Table of band gaps for crystals that contain oxygen

The table lists the band gaps of 13 crystals that contain oxygen, which we calculate with optB88-vdW in SIESTA 5.4.2. Before these calculations, PBEsol relaxes all crystal structures. The mean atomic mass does not come from the calculations: it follows from the formula.

\begin{tabular}{lrrr}
\hline
crystal & structure & band gap (eV) & mean atomic mass (u) \\
\hline
Zr4Al2CO & P-31m & 0.0 & 55.86 \\
Zr4Al2CO & P-3m1 & 0.0 & 55.86 \\
BaSrHfTiO6 & P4\_2/mmc & 2.4 & 54.73 \\
La4CrWO12 & Amm2 & 2.6 & 54.64 \\
CdCu2SnO4 & C2/m & 0.2 & 52.78 \\
KLiTa2O6 & R3 & 2.8 & 50.39 \\
La2CrO6 & I-42m & 2.4 & 47.31 \\
ScZr2AgO6 & I-42m & 2.0 & 43.13 \\
NbRuO4 & Cmmm & 0.0 & 43.00 \\
Zr3TiO8 & P-4m2 & 2.3 & 37.46 \\
VRuO4 & Cmmm & 0.0 & 36.00 \\
ZrTiO4 & Cmmm & 2.1 & 33.85 \\
V2O3 & Ia-3 & 0.0 & 29.98 \\
\hline
\end{tabular}

No clear tendency connects band gap and mean atomic mass in the table. We split the table into the 3 crystals that contain titanium and the others. The mean band gap is 2.3 eV for the first group and 1.0 eV for the second. Whether all of these crystals can be made lies outside what such calculations show, and some are known only on paper.